## Minimum direct gaps for a set of crystals of three elements

The minimum direct gaps of 13 crystals of three elements were calculated with LDA (VWN) in FLEUR MaX-R8.1, and the results are collected in the following table. Prior to these calculations, all structures were relaxed with r2SCAN. The mean atomic mass is included for reference. It is derived from the formula rather than from the calculations.

| crystal | structure | mean atomic mass (u) | minimum direct gap (eV) |
|---|---|---|---|
| Sc5GaN6 | C2/m | 31.55 | 0.376 |
| Sc5InN6 | C2/m | 35.30 | 0.431 |
| VFeSb | half-Heusler | 76.18 | 0.915 |
| KTaO2 | P6_3/mmc | 63.01 | 1.030 |
| CdPbTe2 | P3m1 | 143.70 | 1.143 |
| ScTlS2 | P6_3/mmc | 78.36 | 1.543 |
| ScAlN2 | C2/m | 24.99 | 1.559 |
| Mg2FeH6 | Fm-3m | 12.28 | 1.756 |
| Na3SbS4 | I-43m | 39.87 | 1.835 |
| Zr2N2O | I4/mmm | 45.29 | 1.851 |
| NbBO4 | I4_1/amd | 27.95 | 2.712 |
| Cs3SbBr6 | Fm-3m | 99.99 | 2.730 |
| MgZnO2 | Pmmn | 30.42 | 2.928 |

With 2.928 eV, MgZnO2 has the largest minimum direct gap of all entries, whereas the minimum direct gap of Sc5GaN6, 0.376 eV, is the smallest. Neither a rising nor a falling trend of the mean atomic mass with the minimum direct gap can be identified in these data. NbBO4 and Cs3SbBr6 have nearly the same minimum direct gap (2.712 eV and 2.730 eV) but clearly different mean atomic masses (27.95 u and 99.99 u). Averaged over the 4 crystals that contain scandium, the minimum direct gap is 0.977 eV. For the remaining crystals the mean is 1.878 eV.